**Calculated mean nearest-neighbour distance and density of states near the Fermi level of crystals that contain tantalum**

I used SIESTA with LDA to calculate the mean nearest-neighbour distance and density of states near the Fermi level for 10 crystals that contain tantalum. The table gives the values I obtained. Unlike the other columns, the mean atomic mass comes from the formula and not from the calculations.

\begin{tabular}{lrrrr}
\hline
crystal & structure & mean atomic mass (u) & mean nearest-neighbour distance (Å) & DOS within 0.2 eV of the Fermi level (states/eV per atom) \\
\hline
TaW3 & Pm-3n & 183.1 & 2.60 & 0.65 \\
Ta3Al & Pm-3n & 142.5 & 2.63 & 1.29 \\
Ta2CN & C2/m & 97.0 & 2.17 & 0.29 \\
TaRe2Mo2P5 & Amm2 & 90.0 & 2.43 & 0.49 \\
TaS2 & R3m & 81.7 & 2.44 & 0.73 \\
TiTaV2Ge2 & P4mm & 79.3 & 2.54 & 0.44 \\
Ba2TaRuO6 & Fm-3m & 65.3 & 2.15 & 0.45 \\
TaNb3N4 & P-6m2 & 64.5 & 2.18 & 0.19 \\
TiTaCN & R3m & 63.7 & 2.14 & 0.32 \\
Ti3TaSi4 & Pmmm & 54.6 & 2.57 & 0.56 \\
\hline
\end{tabular}

The density of states near the Fermi level ranges from 0.19 states/eV per atom for TaNb3N4 to 1.29 states/eV per atom for Ta3Al. As far as I can see, the mean nearest-neighbour distance tends to be larger where the density of states near the Fermi level is higher, with some exceptions. An example that breaks the pattern is TaRe2Mo2P5 compared with TiTaV2Ge2. Its density of states near the Fermi level (0.49 states/eV per atom) is higher than that of TiTaV2Ge2 (0.44 states/eV per atom), and still its mean nearest-neighbour distance (2.43 Å) is smaller than the 2.54 Å of TiTaV2Ge2.